I ran MACE-MPA-0 calculations in MACE for 8 crystals of space group P4/nmm, and the table gives the volume per atom, bulk modulus, elastic constant C33 and elastic constant C44 that came out of them.

```
crystal,volume per atom (Å³),bulk modulus (GPa),C33 (GPa),C44 (GPa)
LaCrSi,21.04,55,90,5.98
LiGdSO,16.39,73,105,12.49
NaZnP,19.27,46,78,22.49
CoNiSn4,20.20,81,148,24.85
NaMnP,17.09,38,32,29.21
PaSb2,27.31,81,143,32.59
NbVC,12.31,276,502,122.71
FeRu,12.76,215,287,172.63
```

The highest bulk modulus in the table belongs to NbVC, at 276 GPa, and the lowest to NaMnP, at 38 GPa. A higher elastic constant C33 usually goes with a higher bulk modulus here.